The following 7 films with (11-20) faces that contain nitrogen were calculated with PBE0@PBE in GPAW 26.7.0, and the table gives their ionisation energy and electron affinity. Structures were taken from a prior relaxation with PBE.

```json
[
  {"crystal": "AlBN2(11-20)", "crystal structure": "P3m1", "film": "7.2 Å", "ionisation energy (eV)": 6.2, "electron affinity (eV)": 1.8},
  {"crystal": "Sr2NF(11-20)", "crystal structure": "R-3m", "film": "3.8 Å", "ionisation energy (eV)": 3.2, "electron affinity (eV)": 1.2},
  {"crystal": "MgSiN2(11-20)", "crystal structure": "P3m1", "film": "6.2 Å", "ionisation energy (eV)": 6.3, "electron affinity (eV)": 2.4},
  {"crystal": "AlGaIn2N4(11-20)", "crystal structure": "P3m1", "film": "6.7 Å", "ionisation energy (eV)": 6.6, "electron affinity (eV)": 4.0},
  {"crystal": "ZnSiN2(11-20)", "crystal structure": "P3m1", "film": "7.7 Å", "ionisation energy (eV)": 6.6, "electron affinity (eV)": 3.4},
  {"crystal": "AlGaInN3(11-20)", "crystal structure": "P3m1", "film": "9.9 Å", "ionisation energy (eV)": 6.5, "electron affinity (eV)": 3.9},
  {"crystal": "SrMg2N2(11-20)", "crystal structure": "P-3m1", "film": "7.3 Å", "ionisation energy (eV)": 4.5, "electron affinity (eV)": 2.2}
]
```

A mean ionisation energy of 6.4 eV is found for the 3 crystals that contain aluminium, and one of 5.2 eV for the rest. A higher ionisation energy mostly goes with a larger electron affinity in this set. AlBN2(11-20) and SrMg2N2(11-20) do not follow this tendency. AlBN2(11-20) has the higher ionisation energy (6.2 eV against 4.5 eV), but its electron affinity (1.8 eV) is smaller than that of SrMg2N2(11-20) (2.2 eV).